### Table: density, Young's modulus and volume per atom of crystals that contain oxygen

Calculated density, Young's modulus and volume per atom for 6 crystals that contain oxygen are tabulated here. Method: LDA+U, program: VASP.

```
crystal   structure  density (g/cm³)  Young's modulus (GPa)  volume per atom (Å³)
TiO2       P4_2/mnm              4.2                  294.3                10.502
MgO       rock salt              3.7                  324.4                 9.008
CdO       rock salt              8.4                  139.1                12.618
TiO2       I4_1/amd              3.9                  181.2                11.435
K2SrC2O6       R-3m              3.1                   58.1                13.997
TiO2       fluorite              4.8                  283.1                 9.181
```

The Young's modulus is highest for MgO and lowest for K2SrC2O6, at 324.4 GPa and 58.1 GPa. In most cases a larger volume per atom comes with a lower Young's modulus. Not every pair follows this. For TiO2 (P4_2/mnm) the volume per atom is 10.502 Å³, for TiO2 (fluorite) it is 9.181 Å³, yet the Young's modulus of TiO2 (P4_2/mnm), at 294.3 GPa, is higher than the 283.1 GPa of TiO2 (fluorite).